**Overview of distance to the site's neighbours, maximum gap near the Fermi level and change in volume per atom in point defects in crystals that contain tin**

This table collects 8 point defects in crystals that contain tin. Their distance to the site's neighbours, maximum gap near the Fermi level and change in volume per atom were calculated with CP2K at the LDA level.

```
crystal   crystal structure                                                             defect  mean distance to neighbours (Å)  max. gap near the Fermi level (eV)  change in volume (%)
Sn2S3                  Pnma                                                           6.25% Bi                           2.7307                                0.25                  0.68
SiSn                    R3m                                                           6.67% Sb                           2.6088                                0.25                  0.52
SnS2              CdI2 type                                          P-doped, cell of 27 atoms                           2.5662                                0.47                 -2.48
ZrNiSn                I-4m2  Al-doped, −1% biaxial strain in the (001) plane, cell of 24 atoms                           2.5548                                0.57                 -0.46
ZnSnP2                I-42d                                         Pb-doped, cell of 40 atoms                           2.5499                                0.86                  0.42
Si7GeSn2                 Cm                                                            7.14% B                           2.1382                                0.25                 -4.33
GeSnO4                I-4m2                                         In-doped, cell of 30 atoms                           2.1087                                1.45                  1.12
SnC7                  P-43m                                         Al-doped, cell of 32 atoms                           1.8070                                1.76                 -2.96
```

There is a general trend in the table for the distance to the site's neighbours to be smaller where the maximum gap near the Fermi level is larger. One exception is P-doped SnS2. Its maximum gap near the Fermi level is larger than that of Si7GeSn2 with 7.14% B (0.47 eV against 0.25 eV), yet its distance to the site's neighbours is larger (2.5662 Å against 2.1382 Å). Of all entries, Al-doped SnC7 has the smallest distance to the site's neighbours and Sn2S3 with 6.25% Bi the largest, at 1.8070 Å and 2.7307 Å respectively.